Using UPET 0.3.1 with PET-MAD-S 1.6+D3(BJ), we computed the change in volume per atom, substitution energy and distance to the site's neighbours of 10 point defects in crystals that contain arsenic. The table summarizes the results.

```
crystal      crystal structure                      defect  change in volume (%)  substitution energy (eV)  mean distance to neighbours (Å)
Al2Ga3As5                   Cm   P-doped, cell of 30 atoms                -0.764                    -0.163                             2.38
GaAs               zinc blende  Al-doped, cell of 32 atoms                 0.024                    -0.299                             2.44
Ga5AsP4                     Cm  Mg-doped, cell of 30 atoms                 1.424                     0.283                             2.47
AlInAs2                  P-4m2  Ge-doped, cell of 32 atoms                 0.340                     1.336                             2.47
Ga3InAs4                 P-43m  Mg-doped, cell of 32 atoms                -0.580                    -0.111                             2.53
In2AsP                    P3m1  Sn-doped, cell of 36 atoms                 0.256                     0.448                             2.59
GaAl3As4                 P-43m  In-doped, cell of 32 atoms                 1.357                     0.211                             2.60
Ga5SbAs4                   R3m  Pb-doped, cell of 30 atoms                 2.781                     1.565                             2.69
In6As5P                   C222  Sn-doped, cell of 24 atoms                 1.927                     1.604                             2.73
GaIn4Sb3As2                 Cm  Pb-doped, cell of 30 atoms                 1.079                     0.913                             2.85
```

Of all entries, Pb-doped Ga5SbAs4 has the largest change in volume per atom, at 2.781 %, and P-doped Al2Ga3As5 the smallest, at -0.764 %. Looking across the table, change in volume per atom and substitution energy mostly move together, a larger change in volume per atom usually meaning a higher substitution energy. Compare Mg-doped Ga5AsP4 and Ge-doped AlInAs2: Mg-doped Ga5AsP4 has the larger change in volume per atom, 1.424 % against 0.340 %, yet its substitution energy of 0.283 eV is lower than the 1.336 eV found for Ge-doped AlInAs2.

For the defect energies, atoms are exchanged with the pure elements, and every defect is neutral.